**Calculated formation energy, c-axis Drude plasma energy and Fermi velocity of crystals of space group P3m1 that contain nitrogen**

The calculations used PBEsol in VASP 6.6.1 and cover 10 crystals of space group P3m1 that contain nitrogen. For each, the table gives the formation energy, c-axis Drude plasma energy and Fermi velocity.

<table>
<tr><th>crystal</th><th>formation energy (eV/atom)</th><th>c-axis Drude plasma energy (eV)</th><th>mean Fermi velocity (×10⁵ m/s)</th></tr>
<tr><td>NbAlCN</td><td>−0.4852</td><td>2.7</td><td>2.3</td></tr>
<tr><td>TaGaN2</td><td>−0.5593</td><td>4.5</td><td>4.0</td></tr>
<tr><td>TaMoN</td><td>−0.5935</td><td>7.2</td><td>5.6</td></tr>
<tr><td>NbMoN</td><td>−0.6120</td><td>6.9</td><td>5.5</td></tr>
<tr><td>TiTaCN</td><td>−0.8591</td><td>3.0</td><td>2.6</td></tr>
<tr><td>TaSiN2</td><td>−0.8673</td><td>1.5</td><td>2.1</td></tr>
<tr><td>TaAlN2</td><td>−0.9972</td><td>3.8</td><td>3.2</td></tr>
<tr><td>TiMoN</td><td>−0.9988</td><td>5.1</td><td>5.0</td></tr>
<tr><td>TiCrN</td><td>−1.0067</td><td>4.0</td><td>3.5</td></tr>
<tr><td>TiNbN</td><td>−1.2531</td><td>2.7</td><td>2.9</td></tr>
</table>

The c-axis Drude plasma energy mostly increases with the Fermi velocity, so a higher Fermi velocity usually means a higher c-axis Drude plasma energy. TiNbN and TiTaCN run against this tendency. TiNbN has the higher Fermi velocity of the two (2.9 ×10⁵ m/s against 2.6 ×10⁵ m/s), yet its c-axis Drude plasma energy is lower (2.7 eV against 3.0 eV). The highest c-axis Drude plasma energy in the table belongs to TaMoN, at 7.2 eV, and the lowest c-axis Drude plasma energy to TaSiN2, at 1.5 eV. Averaged over the 3 crystals that contain molybdenum, the c-axis Drude plasma energy is 6.4 eV, against 3.2 eV for the rest.